Calculations with HSE06, run in the unnamed code, supply the effective hole mass, effective electron mass and mean nearest-neighbour distance of the 11 crystals that contain cadmium in the table.

| crystal | hole mass (mₑ) | electron mass (mₑ) | mean nearest-neighbour distance (Å) |
|---|---|---|---|
| MgCdS2 (P3m1) | 0.58 | 0.220 | 2.479 |
| Mg2Cd2Te3S (Cm) | 0.38 | 0.173 | 2.657 |
| CdSe (zinc blende) | 0.26 | 0.108 | 2.660 |
| Mg3CdSe4 (P-43m) | 0.47 | 0.187 | 2.589 |
| CdCuAgSiS4 (I-4) | 0.58 | 0.223 | 2.269 |
| MgCd3Se4 (P-43m) | 0.34 | 0.140 | 2.612 |
| CdAu2SiTe4 (I-42m) | 0.09 | 0.040 | 2.631 |
| CdHgC2N4 (P-3m1) | 1.49 | 0.975 | 1.520 |
| CdAg2GeTe4 (I-42m) | 0.16 | 0.070 | 2.690 |
| CdCu2SnSeS3 (Cm) | 0.33 | 0.136 | 2.389 |
| LiCdAgSiS4 (I-4) | 1.08 | 0.272 | 2.277 |

CdHgC2N4 has the smallest mean nearest-neighbour distance of the set and CdAg2GeTe4 the largest, with 1.520 Å and 2.690 Å. The table shows a tendency for the effective electron mass to decrease as the mean nearest-neighbour distance increases. Mg2Cd2Te3S and CdCu2SnSeS3 run against this trend: Mg2Cd2Te3S has the larger mean nearest-neighbour distance (2.657 Å against 2.389 Å), yet its effective electron mass is larger, 0.173 mₑ against 0.136 mₑ.